This entry collects 14 crystals of four elements. For each one, the density, Young's modulus and volume per atom were calculated with PET-OMat-S+D3(BJ), and the runs were done in UPET 0.3.1.

```
crystal       structure  density (g/cm³)  Young's modulus (GPa)  volume per atom (Å³)
Y2Sc2InN5           R3m              5.9                  284.1                  12.8
Al2Ga2InP5          R3m              3.6                  109.8                  21.2
InBSbP              R3m              5.4                  106.2                  21.6
Zn4TeSe2S            Pm              5.2                   68.3                  23.1
GaIn2SbAs2           Cm              5.5                   66.0                  28.6
In4SbAsP2            Pm              5.2                   64.7                  28.6
BiPTe2Se            R3m              7.0                   58.4                  27.2
Hf2Sn2Se5S3          Cm              6.2                   53.2                  24.1
ZnCdAs2S6            C2              4.0                   44.4                  21.7
Bi4AsSe4Br         C2/m              7.6                   44.2                  28.7
Bi3Sb3Te5Se4         Cm              7.0                   43.6                  30.6
MgZn2Cd2Te5         R3m              5.3                   38.8                  31.7
Zn6P3Br2Cl         P31m              4.1                   37.0                  23.0
Mg2PbIBr5            Pm              4.8                   23.9                  30.3
```

There is a general tendency for a higher Young's modulus to go with a smaller volume per atom. Do not expect it to hold for every pair. Compare GaIn2SbAs2 with Zn6P3Br2Cl. The Young's modulus is 66.0 GPa for GaIn2SbAs2 and 37.0 GPa for Zn6P3Br2Cl, so GaIn2SbAs2 has the higher Young's modulus. Even so, its volume per atom is larger: 28.6 Å³ against 23.0 Å³. In4SbAsP2 is another exception. Its Young's modulus is higher than that of ZnCdAs2S6 (64.7 GPa against 44.4 GPa), yet its volume per atom, at 28.6 Å³, is larger than the 21.7 Å³ of ZnCdAs2S6. The highest Young's modulus in the table belongs to Y2Sc2InN5, at 284.1 GPa. At the other end, Mg2PbIBr5 has the lowest Young's modulus, at 23.9 GPa.